Calculated with PET-OMAD-S in UPET, the Young's modulus and minimum optical phonon frequency of 10 crystals that contain lanthanum are collected in the table below.

\begin{tabular}{lrr}
\hline
crystal & Young's modulus (GPa) & min. optical phonon at Γ (cm⁻¹) \\
\hline
LaSc4InN6 (C2/m) & 220 & 78 \\
LaSc2AlN4 (P2/m) & 204 & -144 \\
LaRu3SiSb (P-6m2) & 179 & 51 \\
La2ScGa9 (P-3m1) & 106 & 56 \\
LaGaSe3 (cubic perovskite) & 69 & -91 \\
La2O3 (R-3c) & 67 & 99 \\
CaLi4LaGe4 (C2/m) & 60 & 75 \\
La2WO6 (Ccce) & 54 & 34 \\
La6MgZn (P4/mmm) & 32 & -41 \\
LaPt (Cmcm) & 20 & 56 \\
\hline
\end{tabular}

The minimum optical phonon frequency ranges from -144 cm⁻¹ for LaSc2AlN4 to 99 cm⁻¹ for La2O3. In this table, the minimum optical phonon frequency and the Young's modulus show no clear relation. Where the table lists a negative phonon frequency, this should be read as an imaginary frequency. It follows that the structure is not stable in this particular form.